Results for crystals of space group P2/m that contain selenium: densities of states near the Fermi level

Calculations with LDA in GPAW 26.7.0 with local orbitals gave the densities of states near the Fermi level listed here for 10 crystals of space group P2/m that contain selenium. Structural relaxation had been done separately, with PBE+D3(BJ). The mean atomic mass was derived from the formula rather than computed.

```
crystal     mean atomic mass (u)  DOS within 0.2 eV of the Fermi level (states/eV per atom)
TaBiSe4                    117.6                                                      0.176
ZrHfTe2Se2                 113.8                                                      0.231
ZrTiSe4                     75.8                                                      0.234
HfSnSe4                    102.2                                                      0.259
TiSnSe2S2                   64.8                                                      0.266
ZrSnSe4                     87.6                                                      0.272
TiSnSe4                     80.4                                                      0.312
HfTaSe4                    112.6                                                      0.365
TaSnSe4                    102.6                                                      0.441
VPtSe4                      93.7                                                      0.509
```

No clear relation between mean atomic mass and density of states near the Fermi level showed up in this table. The density of states near the Fermi level decreased steadily along TiSnSe4 0.312 states/eV per atom, ZrSnSe4 0.272 states/eV per atom, HfSnSe4 0.259 states/eV per atom, where only one element changed down its group.